The following 13 crystals of three elements are listed with their minimum direct gap and effective electron mass, as calculated with r2SCAN in the program VASP 6.6.1. Structural relaxation was done beforehand with PBE, a different method from that of the calculations themselves. The mean atomic mass in the table is not a result of the calculations but follows directly from the chemical formula.

```
crystal           mean atomic mass (u)  minimum direct gap (eV)  electron mass (mₑ)
AlIn4P5 (R3m)                    64.11                    1.228                0.10
La5YO9 (R3)                      61.83                    4.434                1.23
Al3SbAs2 (Imm2)                  58.76                    1.434                0.34
InCu7O4 (P2/m)                   51.97                    0.861                0.21
CsNaF2 (R-3m)                    48.47                    6.238                0.45
YGaO3 (R-3c)                     41.33                    4.469                0.51
MgZn4O5 (R3m)                    36.58                    1.372                0.22
YAlO3 (R32)                      32.78                    4.908                0.52
Si3SnC4 (R3m)                    31.38                    2.363                0.31
Ti2N2O (Cmc2_1)                  27.95                    2.441                0.93
Mg4ZnO5 (I4/mmm)                 24.26                    4.131                0.37
Si2N2O (Cmc2_1)                  20.04                    5.443                0.45
MgBe3O4 (Cm)                     14.42                    6.255                0.48
```

The minimum direct gap ranges from 0.861 eV for InCu7O4 to 6.255 eV for MgBe3O4. Crystals with a larger minimum direct gap tend to have a larger effective electron mass as well. One counterexample is CsNaF2, whose minimum direct gap of 6.238 eV is larger than that of Ti2N2O (2.441 eV), although its effective electron mass, 0.45 mₑ, is smaller than the 0.93 mₑ of Ti2N2O. Although their minimum direct gap is almost identical, at 4.434 eV for La5YO9 and 4.469 eV for YGaO3, the two differ clearly in effective electron mass, with 1.23 mₑ and 0.51 mₑ.